## Band gap and electron affinity of sheets that contain sulfur

Below are 11 sheets that contain sulfur with their band gap and electron affinity, all computed with r2SCAN+D4 using VASP. Geometries come from an earlier relaxation with PBE+D3(BJ).

```
crystal                         form  band gap (eV)  electron affinity (eV)
MgAl2S4                     2 layers            2.5                     3.1
Ga2SeS                      2 layers            2.2                     3.7
Al2SeS    parallel, Se over a hollow            2.0                     4.0
GaS                         4 layers            2.0                     3.9
In3TeSeS                single layer            2.0                     4.1
InS                         3 layers            1.6                     4.7
In2SeS                      2 layers            1.6                     4.6
Bi2S3                   single layer            1.5                     5.2
Sb2S3                   single layer            1.0                     5.0
Bi4Se5S                     2 layers            0.7                     5.0
Bi4Te3S3                    2 layers            0.3                     4.9
```

Of all entries, MgAl2S4 reaches the largest band gap, 2.5 eV, while Bi4Te3S3 has the smallest band gap, 0.3 eV. Crystals with a larger electron affinity tend to have a smaller band gap. Not every pair fits. Although the electron affinity of Bi2S3 is larger than that of Bi4Te3S3 (5.2 eV, 4.9 eV), its band gap, 1.5 eV, is larger than the 0.3 eV of Bi4Te3S3. Mean band gap: 0.8 eV for the 3 crystals that contain bismuth, 1.9 eV for the remaining ones.